### Survey of crystals of two elements: density of states near the Fermi level and mean nearest-neighbour distance

This table gives calculated density of states near the Fermi level and mean nearest-neighbour distance for 10 crystals of two elements. The method is PBEsol+D3(BJ), and the program is GPAW 26.7.0.

```
crystal     structure  DOS within 0.2 eV of the Fermi level (states/eV per atom)  mean nearest-neighbour distance (Å)
Al2Cu    antifluorite                                                        0.3                               2.4565
Li2Ga            Cmcm                                                        0.2                               2.5933
LiAl            Fd-3m                                                        0.2                               2.6987
SrGa2          P6/mmm                                                        0.5                               2.7696
HgTe           P6_422                                                        0.0                               2.8060
LaS         rock salt                                                        0.5                               2.8724
Al2Pb       CdI2 type                                                        0.5                               2.8902
InSb             R-3m                                                        0.6                               2.9700
CaHg        CsCl type                                                        0.5                               3.1688
BaHg3      Cu3Au type                                                        0.9                               3.3947
```

BaHg3 has the highest density of states near the Fermi level in the table, 0.9 states/eV per atom, and HgTe has the lowest, at 0.0 states/eV per atom. The mean nearest-neighbour distance and the density of states near the Fermi level tend to rise together: a larger mean nearest-neighbour distance usually comes with a higher density of states near the Fermi level. Compare HgTe with Al2Cu: a larger mean nearest-neighbour distance for HgTe (2.8060 Å against 2.4565 Å) comes with a lower density of states near the Fermi level (0.0 states/eV per atom against 0.3 states/eV per atom).